## Calculated values of band gap on the k-point mesh and formation energy: crystals that contain hafnium

Listed here are 14 crystals that contain hafnium together with their band gap on the k-point mesh and formation energy, as calculated in VASP at the PBE+U level. A gap below 0.1 eV counts as zero.

| crystal | structure | gap on the k-point mesh (eV) | formation energy (eV/atom) |
|---|---|---|---|
| LiHf2MnF11 | Cm | 5.06 | −3.839 |
| NaHf2MnF11 | C2/m | 5.22 | −3.838 |
| KHf2MnF11 | P-1 | 5.47 | −3.835 |
| CsHfFeF7 | Cmcm | 4.60 | −3.532 |
| CsHfNiF7 | Cmcm | 4.99 | −3.425 |
| Cs2HfCo3F12 | R-3m | 3.22 | −3.054 |
| HfNb2FeO8 | P2 | 2.30 | −3.054 |
| NaHfFeO4 | Pmc2_1 | 2.24 | −2.732 |
| La3HfCo5O14 | P1 | 1.26 | −2.486 |
| HfV4Pb5O15 | Pmm2 | 1.72 | −2.282 |
| La3HfNi5O14 | P321 | 1.43 | −2.232 |
| EuHfS3 | Pnma | 0.89 | −2.104 |
| HfMn4Pb5O15 | Cmm2 | 0.00 | −1.881 |
| EuHf3Mn4Ge4 | Pm | 0.00 | −0.359 |

Crystals with a larger band gap on the k-point mesh generally have a lower formation energy, though not without exception. Compare KHf2MnF11 and LiHf2MnF11: the band gap on the k-point mesh is larger for KHf2MnF11 (5.47 eV as opposed to 5.06 eV), yet the formation energy of KHf2MnF11 is higher, at −3.835 eV/atom against −3.839 eV/atom. Crystals that contain fluorine, of which there are 6, have a mean formation energy of −3.587 eV/atom. The rest average −2.141 eV/atom.